We calculated the Debye temperature, refractive index and volume per atom of 13 crystals that contain aluminium with PBEsol, using the unnamed plane-wave code. The table collects the results. Unlike the other columns, the mean atomic mass is taken from the formula alone.

| crystal | elastic Debye temperature (K) | mean atomic mass (u) | long-wavelength refractive index | volume per atom (Å³) |
|---|---|---|---|---|
| ZrTiAl4O10 (Amm2) | 710.0 | 25 | 1.982 | 10.642 |
| ScZnAlO4 (Imma) | 659.8 | 29 | 2.023 | 10.592 |
| NbAlO4 (C2/m) | 621.2 | 31 | 2.047 | 11.752 |
| AlGa2N3 (I-4m2) | 680.4 | 35 | 2.335 | 11.071 |
| Al2InN3 (Cmc2_1) | 614.6 | 35 | 2.351 | 11.979 |
| Al2TeSeS (Cc) | 247.1 | 59 | 2.481 | 26.350 |
| YScAlGaN4 (Pm) | 425.6 | 36 | 2.521 | 13.133 |
| LaAl2SbO6 (P4/mmm) | 668.2 | 41 | 2.587 | 10.522 |
| AlGaCdSe4 (I-4) | 229.5 | 75 | 2.682 | 25.210 |
| LiAl2AgTe4 (I-4) | 190.8 | 85 | 2.751 | 29.576 |
| AlGaS3 (R-3) | 428.0 | 39 | 2.999 | 17.513 |
| Al2GaAsP2 (Cm) | 436.7 | 43 | 3.091 | 21.121 |
| AlB5As2P4 (Cm) | 758.0 | 30 | 3.198 | 13.546 |

Crystals with a higher Debye temperature mostly have a lower mean atomic mass. Al2InN3 and LaAl2SbO6 are one counterexample. The Debye temperature of LaAl2SbO6 (668.2 K) is higher than that of Al2InN3 (614.6 K), but the mean atomic mass of LaAl2SbO6 (41 u) is higher than that of Al2InN3 (35 u). The Debye temperature ranges from 190.8 K for LiAl2AgTe4 up to 758.0 K for AlB5As2P4. Averaged over the 4 crystals that contain oxygen, the Debye temperature is 664.8 K. Over the remaining ones it is 445.6 K.